# Crystals of space group P-6m2: mean nearest-neighbour distance and density of states near the Fermi level

What follows is a table of mean nearest-neighbour distance and density of states near the Fermi level for 14 crystals of space group P-6m2, computed with PBEsol in VASP 6.6.1.

| crystal | mean nearest-neighbour distance (Å) | DOS within 0.2 eV of the Fermi level (states/eV per atom) |
|---|---|---|
| LaY2 | 3.522 | 1.82 |
| Ir9Mo | 2.697 | 1.07 |
| NiRu5 | 2.580 | 0.96 |
| CoCuSn2 | 2.531 | 0.72 |
| AgAu2Sn | 2.752 | 0.51 |
| Sr2NiCuAs2 | 2.652 | 0.47 |
| TiNbCN | 2.071 | 0.45 |
| CuHg4As3 | 2.738 | 0.38 |
| TiTaAlC | 2.299 | 0.35 |
| Be3Al | 2.313 | 0.32 |
| TiW2CN2 | 2.156 | 0.25 |
| GaAg2BC2 | 2.099 | 0.24 |
| MnGa2SnO6 | 2.010 | 0.19 |
| WMo2C3 | 2.185 | 0.19 |

The density of states near the Fermi level and the mean nearest-neighbour distance mostly move together in this table, with a higher density of states near the Fermi level usually meaning a larger mean nearest-neighbour distance. The tendency does not hold for CoCuSn2 and CuHg4As3. Although CoCuSn2 has a higher density of states near the Fermi level (0.72 states/eV per atom against 0.38 states/eV per atom), its mean nearest-neighbour distance (2.531 Å) is smaller than that of CuHg4As3 (2.738 Å). The 5 crystals that contain carbon have a mean density of states near the Fermi level of 0.30 states/eV per atom, the others one of 0.72 states/eV per atom.